The following table gives calculated values for the change in volume per atom, density of states near the Fermi level and distance to the site's neighbours of 9 point defects in crystals that contain tellurium. All values come from LDA calculations performed in SIESTA.

```
crystal     crystal structure                      defect  change in volume (%)  DOS within 0.4 eV of the Fermi level (states/eV per atom)  mean distance to neighbours (Å)
GaGe2SbTe5               P3m1                      20% As                −5.125                                                        0.4                           2.5358
Hf3Te2                 I4/mmm                       25% S                −3.962                                                        0.5                           2.6297
Sn4Te3S5                   Cm                    12.5% Al                −2.045                                                        0.3                           2.5379
WMoTe4                 P2_1/m                    12.5% Sb                −1.151                                                        0.3                           2.8254
Ta2Mo2TeS7                 Cm                    14.3% As                 0.393                                                        0.5                           2.6476
AlAgTe2                  R-3m  Bi-doped, cell of 28 atoms                 0.458                                                        0.4                           2.9122
W4Te5S3                    Pm                    12.5% Ta                 0.472                                                        0.3                           2.7167
NbInTe2Se2               P2/m                     12.5% I                 1.834                                                        0.4                           3.0129
PtTeS                    P3m1                    16.7% Sb                 3.789                                                        0.3                           2.6447
```

As a rule, those crystals whose distance to the site's neighbours is larger also have a change in volume per atom that is larger. An exception is WMoTe4 with 12.5% Sb compared with PtTeS with 16.7% Sb. Its distance to the site's neighbours is larger: 2.8254 Å versus 2.6447 Å. Its change in volume per atom is smaller: −1.151 % versus 3.789 %.

The change in volume per atom ranges from −5.125 % for GaGe2SbTe5 with 20% As to 3.789 % for PtTeS with 16.7% Sb. With distances to the site's neighbours of 2.6297 Å and 2.6447 Å, Hf3Te2 with 25% S and PtTeS with 16.7% Sb are almost alike in this respect, whereas their changes in volume per atom, −3.962 % and 3.789 %, are clearly apart.